## Calculated mean nearest-neighbour distance, formation energy and density of crystals of space group Pnma

Listed are 13 crystals of space group Pnma with their mean nearest-neighbour distance, formation energy and density, as calculated by LDA in VASP. The mean atomic mass is not a result of the calculations but follows from the formula.

```
crystal,mean nearest-neighbour distance (Å),formation energy (eV/atom),mean atomic mass (u),density (g/cm³)
Cu2Ge,2.5228,0.0478,66.57,8.8
TiNiGe,2.4028,-0.7742,59.73,7.5
MgSiO3,1.8259,-3.1156,20.08,4.2
PtSi,2.4134,-0.7339,111.58,12.6
MnIrSi,2.3865,-0.4003,91.75,11.7
ZrAs2,2.6955,-0.9431,80.36,7.3
PdSi,2.4157,-0.6303,67.25,7.8
NiSi,2.2466,-0.6066,43.39,6.2
VOF,1.9909,-2.6945,28.65,5.1
CaSnO3,2.1013,-2.6754,41.36,5.7
BaCl2,3.0445,-2.8127,69.41,4.3
TiB,2.0539,-0.8910,29.34,4.8
WP,2.4492,-0.4810,107.41,12.6
```

At the ends of the range of the formation energy stand Cu2Ge (0.0478 eV/atom) and MgSiO3 (-3.1156 eV/atom). The density and the formation energy tend to rise together, with a higher density usually accompanied by a higher formation energy. An exception is seen for PtSi and Cu2Ge: PtSi has the higher density of the two (12.6 g/cm³ against 8.8 g/cm³), yet its formation energy is lower (-0.7339 eV/atom against 0.0478 eV/atom). The series NiSi -0.6066 eV/atom, PdSi -0.6303 eV/atom, PtSi -0.7339 eV/atom, in which one element is exchanged down its group, shows the formation energy falling at each step. A mean formation energy of -2.8285 eV/atom is obtained for the 3 crystals that contain oxygen, compared with -0.8225 eV/atom for the rest.